For each of the 12 films that contain arsenic below, the surface energy and band gap were calculated with PBEsol, using Quantum ESPRESSO.

```
crystal,crystal structure,film,surface energy (J/m²),band gap (eV)
Mg2AsI(11-20),P3m1,4.1 Å,0.40,1.33
Ga4SbAs3(010),Cm,4.1 Å,0.47,1.57
In6SbAs5(010),Cm,19.6 Å,0.56,0.27
Ga5As4P(11-20),R3m,4.0 Å,0.57,1.57
Ga3As2P(100),I-4m2,4.0 Å,0.60,1.49
Al3Ga2As5(11-20),R3m,4.0 Å,0.62,1.69
GaAlAs2(11-20),R3m,8.0 Å,0.74,0.96
Ni2AsP(11-20),P-6m2,7.0 Å,0.81,0.00
AlGa3As2P2(11-20),R3m,5.9 Å,0.84,0.24
AlGa2As2N(100),Imm2,5.6 Å,0.84,0.00
RbYCdAs2(010),Cmc2_1,15.0 Å,0.93,0.38
IrAs2(001),P2_1/c,8.5 Å,1.37,0.00
```

There is a broad tendency for the band gap to fall as the surface energy rises, with some exceptions. Compare Al3Ga2As5(11-20) and Mg2AsI(11-20): the surface energy is higher for Al3Ga2As5(11-20) (0.62 J/m² as opposed to 0.40 J/m²), yet the band gap of Al3Ga2As5(11-20) is larger, at 1.69 eV against 1.33 eV. Another exception is RbYCdAs2(010), whose surface energy of 0.93 J/m² is higher than the 0.81 J/m² of Ni2AsP(11-20), while its band gap of 0.38 eV is nonetheless larger than that of Ni2AsP(11-20), which is 0.00 eV. The surface energy of In6SbAs5(010), 0.56 J/m², is close to that of Ga5As4P(11-20), 0.57 J/m². Their band gap, however, is quite different, at 0.27 eV and 1.57 eV. The surface energy ranges from 0.40 J/m² for Mg2AsI(11-20) to 1.37 J/m² for IrAs2(001).